## Results for point defects in crystals that contain thallium: maximum gap near the Fermi level and defect formation energy

The following table contains calculated maximum gap near the Fermi level and defect formation energy for 8 point defects in crystals that contain thallium. The calculations were done with r2SCAN in the unnamed plane-wave code.

| crystal | crystal structure | defect | max. gap near the Fermi level (eV) | defect formation energy (eV) |
|---|---|---|---|---|
| Tl3AsSe3 | R3m | Tl interstitial, cell of 29 atoms | 0.971 | 0.939 |
| Tl2O | – | Tl vacancy, sheet, cell of 35 atoms | 1.245 | 0.593 |
| Cs4TlCl5 | I4 | Tl interstitial, cell of 41 atoms | 2.368 | 1.493 |
| CsKTl2O2 | P-1 | Cs interstitial, cell of 37 atoms | 1.635 | 1.634 |
| RbTlTe | Pnma | Tl-on-Rb antisite, cell of 24 atoms | 1.505 | 1.549 |
| Tl3SbS3 | R3m | Tl vacancy, cell of 27 atoms | 1.861 | 1.805 |
| LuTlSe2 | R-3m | Cu interstitial, cell of 29 atoms | 1.322 | 2.086 |
| Tl2HgSiTe4 | I-42m | Si vacancy, cell of 31 atoms | 0.812 | 1.964 |

I obtain the highest defect formation energy for the Cu interstitial in LuTlSe2, with 2.086 eV, and the lowest for the Tl vacancy in Tl2O, with 0.593 eV. Within this set, the defect formation energy and the maximum gap near the Fermi level vary without any evident connection.